The values in this table were calculated, not taken from elsewhere: volume per atom, density and density of states near the Fermi level for 16 crystals of space group I4/mmm that contain germanium, from LDA runs in GPAW.

```
crystal   volume per atom (Å³)  density (g/cm³)  DOS within 0.2 eV of the Fermi level (states/eV per atom)
BaRh2Ge2                20.064              8.1                                                      0.291
CaCu2Ge2                16.405              6.3                                                      0.296
CaPd2Ge2                17.819              7.4                                                      0.516
LaRh2Ge2                17.854              9.1                                                      0.534
NaZn2Ge2                17.867              5.6                                                      0.183
CaCo2Ge2                15.222              6.6                                                      0.443
YCo2Ge2                 14.879              7.9                                                      0.657
SiGe2                   16.937              5.7                                                      0.461
CaNi2Ge2                15.566              6.5                                                      0.597
NbGe2                   15.592              8.5                                                      0.305
TaGe2                   15.536             11.6                                                      0.270
SrAg2Ge2                20.137              7.4                                                      0.296
LaPd2Ge2                18.491              8.9                                                      0.552
LaCu2Ge2                17.150              8.0                                                      0.279
SrCd2Ge2                22.314              6.8                                                      0.404
YCu2Ge2                 15.870              7.6                                                      0.223
```

The smallest volume per atom belonged to YCo2Ge2 (14.879 Å³) and the largest volume per atom to SrCd2Ge2 (22.314 Å³). Across these crystals, knowing the volume per atom told little about the density of states near the Fermi level. With almost equal volume per atom, 15.566 Å³ for CaNi2Ge2 and 15.592 Å³ for NbGe2, the two still differed clearly in density of states near the Fermi level, 0.597 states/eV per atom against 0.305 states/eV per atom.